### Crystals of space group P6/mmm: volume per atom and density

For 12 crystals of space group P6/mmm we have calculated the volume per atom and density with PBE, using VASP 6.6.1, and the results are collected in the following table. The mean atomic mass needs no calculation of this kind, since the formula determines it.

\begin{tabular}{lrrr}
\hline
crystal & mean atomic mass (u) & volume per atom (Å³) & density (g/cm³) \\
\hline
Rb2H3 & 34.79 & 35.62 & 1.62 \\
SbBr & 100.83 & 30.08 & 5.57 \\
Be2BiSb3 & 98.71 & 23.08 & 7.10 \\
GeSnP6 & 47.15 & 36.33 & 2.15 \\
Ti2Sn & 71.48 & 18.33 & 6.48 \\
ScSn3Se & 96.01 & 33.44 & 4.77 \\
TaBr4 & 100.11 & 36.84 & 4.51 \\
NbAs & 83.91 & 19.62 & 7.10 \\
Tm3ZrO & 122.80 & 30.11 & 6.77 \\
Ca2Ge3N & 52.01 & 21.64 & 3.99 \\
Sn2As3 & 92.44 & 28.71 & 5.35 \\
Sr2Ca & 71.77 & 50.52 & 2.36 \\
\hline
\end{tabular}

The volume per atom spans a range from 18.33 Å³ for Ti2Sn up to 50.52 Å³ for Sr2Ca. A larger volume per atom mostly goes together with a lower density in this table, although some crystals depart from this. The tendency does not hold for Tm3ZrO and Ca2Ge3N. Here the crystal with the larger volume per atom, Tm3ZrO (30.11 Å³ against 21.64 Å³), has the higher density: 6.77 g/cm³ against 3.99 g/cm³. The higher density of Tm3ZrO compared with Ca2Ge3N comes from the mass of its atoms. They average 122.80 u, against 52.01 u for Ca2Ge3N, and this outweighs the larger volume per atom of Tm3ZrO, since density is mean atomic mass over volume per atom. The same kind of exception appears when Be2BiSb3 is set beside Ti2Sn. Here Be2BiSb3 has the larger volume per atom (23.08 Å³, compared with 18.33 Å³), and yet its density is higher (7.10 g/cm³, compared with 6.48 g/cm³). The atoms of Be2BiSb3 take up more room than those of Ti2Sn, yet Be2BiSb3 is denser. The explanation is that its atoms are heavier on average, at 98.71 u against 71.48 u, and since density is mean atomic mass over volume per atom, the mass wins. In volume per atom, GeSnP6 and TaBr4 are almost alike, at 36.33 Å³ and 36.84 Å³. In density they are not: GeSnP6 has 2.15 g/cm³, TaBr4 has 4.51 g/cm³.